The band gap and maximum atomic spin moment of 7 crystals of space group Imm2 were computed with SCAN in VASP. The table collects the results. Before these calculations, the structures were relaxed with PBEsol.

```
crystal    band gap (eV)  max. spin moment of an atom (μB)
MnZnCdS3            2.23                              4.22
Co2CuRu             0.00                              1.88
CoRu3               0.00                              1.38
TaNbFe2O8           1.28                              4.16
TaNbCr2O8           1.75                              2.80
ScTa2VO8            0.00                              1.81
Zr2TaRuO8           0.41                              0.82
```

In general, a larger band gap goes with a larger maximum atomic spin moment, with some exceptions. Compare Zr2TaRuO8 and Co2CuRu. The band gap is 0.41 eV for Zr2TaRuO8 and 0.00 eV for Co2CuRu. The maximum atomic spin moment of Zr2TaRuO8, 0.82 μB, is nevertheless smaller than that of Co2CuRu, 1.88 μB. MnZnCdS3 has the largest maximum atomic spin moment, at 4.22 μB, and Zr2TaRuO8 the smallest, at 0.82 μB. The 3 crystals that contain ruthenium have a mean maximum atomic spin moment of 1.36 μB. The others have a mean of 3.25 μB.